**Results for crystals of two elements: Young's modulus, elastic constant C13 and bulk modulus**

Runs in SevenNet with SevenNet-l3i5 gave the Young's modulus, elastic constant C13 and bulk modulus of the 14 crystals of two elements listed in the table. The mean atomic mass was added from the formula and did not come from the calculations.

```
crystal  structure  Young's modulus (GPa)  mean atomic mass (u)  C13 (GPa)  bulk modulus (GPa)
SiO2        P3_221                  84.77                  20.0          8               30.73
FeSi2       P4/mmm                 167.49                  37.3        160              193.52
Ru4W          I4/m                 233.87                 117.6        263              293.25
Sn3N4       P6_3/m                  96.88                  58.9         64              105.00
ZnF2        rutile                  88.01                  34.5         82               97.35
CdSe      wurtzite                  36.06                  95.7         32               44.73
Ge3N4       P6_3/m                 190.35                  39.1         85              166.19
GeO2      P4_12_12                  50.25                  34.9          9               19.23
AgRe4       I4/mmm                 172.37                 170.5        250              277.92
NbN         I4_1md                 360.42                  53.5        134              265.58
Ti2Al3        R-3m                  34.67                  35.3         63               77.94
V2C      CdI2 type                 201.78                  38.0        157              207.95
Ge3As4        P31c                  29.28                  73.9         23               32.96
GaRu3     P6_3/mmc                  31.94                  93.2        224              254.19
```

A higher bulk modulus tended to go with a higher elastic constant C13 in this table. One case ran the other way: NbN, with the higher bulk modulus (265.58 GPa against 193.52 GPa for FeSi2), had an elastic constant C13 of 134 GPa, lower than the 160 GPa of FeSi2. The mean bulk modulus was 72.79 GPa among the 3 crystals that contain germanium and 168.01 GPa among the rest.